# Crystals that contain carbon: formation energy, band gap and volume per atom

For 10 crystals that contain carbon, the formation energy, band gap and volume per atom listed here come from calculations with HSE06, carried out in VASP. Unlike the other columns, the mean atomic mass needs no calculation of this kind, since it comes straight from the formula.

```
crystal    structure  formation energy (eV/atom)  band gap (eV)  mean atomic mass (u)  volume per atom (Å³)
In4SeC2S         I-4                       0.105            1.3                    74                21.282
Si3Ge2C       Cmc2_1                       0.092            1.5                    40                16.683
Si3CN4            Pm                      -0.450            1.9                    19                10.529
Ga4SeC2S         I-4                      -0.198            2.2                    52                16.413
Al4CN2O        I-42m                      -1.433            3.0                    20                10.755
Na4P3C4N        Pmm2                       0.428            3.1                    21                20.916
Ca5Mg3C16       Fmmm                       0.148            3.3                    19                15.676
GaSiCN          P3m1                      -0.493            4.2                    31                10.709
MgZn3C4N8         C2                      -0.251            4.9                    24                13.618
Mg3ZnC4N8         C2                      -0.492            5.2                    19                13.906
```

Of all the crystals listed, In4SeC2S has the largest volume per atom, namely 21.282 Å³, and Si3CN4 the smallest, namely 10.529 Å³. As a rule, crystals with a higher formation energy here also have a larger volume per atom, though the pattern is not without exceptions. The trend does not always hold. Si3CN4 has a higher formation energy than Al4CN2O (-0.450 eV/atom against -1.433 eV/atom), yet its volume per atom is smaller: 10.529 Å³ compared with 10.755 Å³.